The table below lists the electron affinity, ionisation energy and minimum direct gap of 12 sheets that contain sulfur, as calculated with MS2 in GPAW 26.7.0. The geometries were taken from an earlier relaxation with PBE+D3(BJ).

```
crystal                         form  electron affinity (eV)  ionisation energy (eV)  minimum direct gap (eV)
GaSBr                   single layer                     4.8                    6.63                     1.91
Sb2S3                       2 layers                     5.1                    5.66                     0.56
MoS2                    single layer                     4.3                    6.10                     1.77
SnS2     parallel, S over a deeper S                     5.1                    7.01                     2.13
WSeS                        4 layers                     3.7                    4.59                     1.78
HfS2                        5 layers                     5.3                    6.47                     2.06
PtS2                        4 layers                     4.8                    5.43                     1.21
GaInSeS                     3 layers                     4.6                    5.86                     1.32
GaS            turned 180°, S over S                     3.8                    6.28                     2.87
Al2SeS                      2 layers                     4.1                    6.10                     2.90
WMoS4                   single layer                     4.2                    5.97                     1.81
InS            turned 180°, S over S                     4.5                    6.39                     1.92
```

Of the crystals in the table, SnS2 has the highest ionisation energy, at 7.01 eV, and WSeS has the lowest, at 4.59 eV. The data indicate that ionisation energy and minimum direct gap tend to increase together. A higher ionisation energy is mostly accompanied by a larger minimum direct gap. The tendency is not followed by GaSBr and Al2SeS. Here GaSBr has the higher ionisation energy, 6.63 eV compared with 6.10 eV, while its minimum direct gap of 1.91 eV is smaller than the value of 2.90 eV for Al2SeS.